We calculated the density, band gap and mean nearest-neighbour distance of 10 crystals of space group P4/mmm that contain fluorine with PBEsol, using SIESTA, and the results are collected in the table. The mean atomic mass in the table is taken from the formula rather than from the calculations.

```
crystal   density (g/cm³)  band gap (eV)  mean nearest-neighbour distance (Å)  mean atomic mass (u)
Cs2ClF               3.87            4.7                                 3.25                 80.07
CaPbF4               5.87            4.3                                 2.42                 53.88
CsKF2                3.88            5.1                                 2.81                 52.50
KNb4O5F              5.91            0.0                                 2.16                 46.34
LiNb4O5F             5.68            0.0                                 2.15                 43.41
RbCoF3               4.90            0.0                                 2.21                 40.28
CsAlF4               4.40            7.0                                 2.01                 39.31
InH2F                3.66            0.0                                 1.96                 33.96
Na2ClF               2.30            5.2                                 2.62                 25.11
GaH2F                3.24            0.0                                 1.78                 22.68
```

There is a tendency here: where the mean nearest-neighbour distance is larger, the mean atomic mass is mostly higher as well. One exception is Na2ClF compared with LiNb4O5F. Although the mean nearest-neighbour distance of Na2ClF is larger, at 2.62 Å against 2.15 Å, its mean atomic mass of 25.11 u is lower than the 43.41 u of LiNb4O5F. No crystal in the table exceeds Cs2ClF in mean nearest-neighbour distance, which reaches 3.25 Å there, and none falls below GaH2F, at 1.78 Å.